For this part of the work we calculated the outward shift of the neighbours, defect formation energy and maximum shift of a host atom of 8 point defects in crystals that contain zirconium, using r2SCAN+D3(BJ) as implemented in VASP 6.6.1, and the results are collected in the table below.

```
crystal      crystal structure                                      defect  mean outward shift of neighbours (Å)  defect formation energy (eV)  max. shift of a host atom (Å)
ZrTiSe2S2                 P3m1                Zr vacancy, cell of 23 atoms                                 0.176                         6.949                            1.1
ZrCl3                 P6_3/mcm                Cl vacancy, cell of 23 atoms                                 0.112                         4.577                            0.1
Zr2Pt3Se7S3               P3m1  Pt vacancy (site 1 of 3), cell of 44 atoms                                 0.111                         4.448                            0.2
ZrHfSnSe6                 P3m1  Se vacancy (site 5 of 6), cell of 35 atoms                                 0.066                         3.787                            0.1
ZrHfTe2S2                   Pm                Zr vacancy, cell of 23 atoms                                 0.052                         5.611                            0.2
ZrHfS4                    P2/m         Zr-on-Hf antisite, cell of 24 atoms                                 0.024                         0.082                            0.0
Zr2HfS6                  P-3m1         Zr-on-Hf antisite, cell of 36 atoms                                 0.022                         0.079                            0.0
ZrWSeS3                   P3m1          S-on-Se antisite, cell of 24 atoms                                -0.030                        -0.374                            0.1
```

In most cases, the crystals whose defect formation energy is higher are also those whose outward shift of the neighbours is larger. Against this trend, the Zr vacancy in ZrHfTe2S2 combines a higher defect formation energy than the Pt vacancy in Zr2Pt3Se7S3 (5.611 eV versus 4.448 eV) with an outward shift of the neighbours that is smaller (0.052 Å versus 0.111 Å).

All defects considered here are neutral, with energies given for atoms exchanged with the pure elements.